### Crystals of space group Pnma, calculated volume per atom and maximum atomic spin moment

Calculated values (PBEsol, the unnamed code) of the volume per atom and maximum atomic spin moment are listed for 10 crystals of space group Pnma. Unlike the other columns, the mean atomic mass is not a result of the calculations but of the formula.

```
crystal    volume per atom (Å³)  mean atomic mass (u)  max. spin moment of an atom (μB)
Co2Si                    10.252                  48.7                              0.30
FeB                       7.711                  33.3                              1.13
Co3B                      9.016                  46.9                              1.19
LuCrO3                   10.450                  55.0                              2.31
Cr2GeO4F2                10.863                  31.0                              2.33
CrInO3                   10.414                  43.0                              2.34
MnCoP                    10.818                  48.3                              2.48
MnInO3                   10.647                  43.6                              3.23
MnPd2                    14.214                  89.3                              3.74
NaMnPO4                  11.784                  24.7                              4.06
```

In most cases, the crystal with the larger maximum atomic spin moment also has the larger volume per atom. MnInO3 and Cr2GeO4F2 go against this. MnInO3 has the larger maximum atomic spin moment (3.23 μB against 2.33 μB), yet its volume per atom is smaller: 10.647 Å³ against 10.863 Å³. Of the crystals, 4 contain manganese. Their mean volume per atom is 11.866 Å³, against 9.784 Å³ for the others.